**Computed mean nearest-neighbour distance, bulk modulus and elastic constant C11 across crystals of three elements**

Collected below are 7 crystals of three elements and their mean nearest-neighbour distance, bulk modulus and elastic constant C11, each value the result of a PBEsol+SOC calculation in the unnamed code.

| crystal | structure | mean nearest-neighbour distance (Å) | bulk modulus (GPa) | C11 (GPa) |
|---|---|---|---|---|
| LaClO | P4/nmm | 2.61 | 80 | 144.70 |
| MgCuBi | half-Heusler | 2.75 | 62 | 95.26 |
| GaAuTe2 | I-42d | 2.67 | 55 | 72.41 |
| InAuTe2 | I-42d | 2.73 | 50 | 62.93 |
| KMgBi | P4/nmm | 3.21 | 20 | 46.67 |
| LiMgBi | half-Heusler | 2.82 | 34 | 46.47 |
| CsMgBi | P4/nmm | 3.28 | 16 | 39.13 |

Where the elastic constant C11 is higher, the bulk modulus is mostly higher too. The tendency has exceptions, among them KMgBi and LiMgBi. Although the elastic constant C11 of KMgBi is higher, at 46.67 GPa against 46.47 GPa, its bulk modulus is lower: 20 GPa against 34 GPa. The 4 crystals that contain magnesium have a mean elastic constant C11 of 56.88 GPa, the others one of 93.35 GPa. LaClO tops the list for elastic constant C11 with 144.70 GPa, while CsMgBi comes last with 39.13 GPa.